For each of 15 crystals that contain aluminium, formation energy, minimum direct gap, volume per atom and effective electron mass are given. These were obtained with r2SCAN, run in the unnamed plane-wave code.

```
crystal,formation energy (eV/atom),minimum direct gap (eV),volume per atom (Å³),electron mass (mₑ)
Sc2AlInO6 (P-6m2),-3.095,3.28,11.692,0.600
ScAl5N6 (P3m1),-1.620,3.43,11.032,0.988
La2ScAl3O9 (P-3m1),-3.447,2.60,10.400,0.908
ScAlO3 (C2/c),-3.483,4.52,9.417,2.602
Al2GaInSbAs3 (P1),-0.429,0.81,25.725,0.080
LuAl2BiO6 (P4/mmm),-2.789,3.68,10.189,0.424
Al3In5As4P4 (Cm),-0.473,1.14,24.886,0.099
Ba2ScAl3O8 (P3),-3.333,4.39,15.757,0.483
AlGa5As2P4 (P3m1),-0.347,1.32,21.381,0.251
La2Y2Al2O9 (P3m1),-3.191,2.63,13.048,0.727
YAlO3 (cubic perovskite),-3.526,4.02,9.979,0.471
AlInCd2O5 (P6_3/mmc),-1.889,0.97,13.090,0.230
ZnAlNO (Pca2_1),-1.686,2.74,11.011,0.305
YAlN2 (C2/m),-1.387,1.00,12.408,0.438
HfAl2SnO6 (P4/mmm),-2.656,2.55,10.025,0.540
```

Where the effective electron mass is larger, the formation energy is usually lower. Compare ScAl5N6 (effective electron mass 0.988 mₑ, formation energy -1.620 eV/atom) with YAlO3 (effective electron mass 0.471 mₑ, formation energy -3.526 eV/atom). ScAl5N6 has the larger effective electron mass, yet the higher formation energy. Of all entries, ScAlO3 has the largest effective electron mass (2.602 mₑ) and Al2GaInSbAs3 the smallest (0.080 mₑ).